Collected here are the densities of states near the Fermi level of 13 crystals that contain copper, as obtained from LDA calculations in Quantum ESPRESSO. All calculations start from structures relaxed earlier with PBEsol. The mean atomic mass in the table is not a result of the calculations but follows from the formula.

| crystal | structure | DOS within 0.2 eV of the Fermi level (states/eV per atom) | mean atomic mass (u) |
|---|---|---|---|
| Al3CuPt | I4mm | 0.30 | 67.9 |
| Al2CuAg | P4mm | 0.37 | 56.3 |
| ZnCuF4 | Cmmm | 0.45 | 34.2 |
| Al2Co3Cu3 | Amm2 | 0.93 | 52.7 |
| CoCuMo6 | Pm-3 | 1.22 | 87.3 |
| Ni2CuAgPd2 | Amm2 | 1.24 | 83.6 |
| Cu3Sn | Pmmn | 0.27 | 77.3 |
| CoNi2Cu | P3m1 | 1.14 | 60.0 |
| Cu2AuAsS4 | P-42m | 0.40 | 65.9 |
| AlCu3 | Pmmn | 0.32 | 54.4 |
| CdCu4S5 | R3m | 0.71 | 52.7 |
| TiCu | P4/nmm | 0.60 | 55.7 |
| CuAu | Pmmn | 0.27 | 130.3 |

A mean density of states near the Fermi level of 1.10 states/eV per atom is found for the 3 crystals that contain cobalt, compared with 0.49 states/eV per atom for the others. Here, density of states near the Fermi level and mean atomic mass vary without any clear connection between them.